Below: band gaps for 13 crystals of three elements, as calculated with PBEsol in GPAW. Before these runs, the structures had been relaxed using r2SCAN. The mean atomic mass was added from the formula and did not come from the calculations.

| crystal | band gap (eV) | mean atomic mass (u) |
|---|---|---|
| Cu3BiTe4 (I-42m) | 0.000 | 113.8 |
| InTlS2 (I4/mcm) | 0.755 | 95.8 |
| Sn4Se7S (C2) | 1.289 | 88.3 |
| BaSbH (R3m) | 0.233 | 86.7 |
| IrWO4 (I4_1md) | 0.000 | 73.3 |
| Mg5Te3Se2 (C2/m) | 0.781 | 66.2 |
| BaZrS3 (Pnma) | 0.587 | 64.9 |
| V10Si3Sn3 (P-62m) | 0.000 | 59.4 |
| Nb2AlC (P6_3/mmc) | 0.000 | 56.2 |
| Ta3Si5C8 (P-4) | 0.000 | 48.7 |
| SiGe5N8 (F-43m) | 1.867 | 35.9 |
| Mg3SiO (Imma) | 0.000 | 23.4 |
| MgSiO3 (R3c) | 5.367 | 20.1 |

No clear relation between the mean atomic mass and the band gap was seen in this table.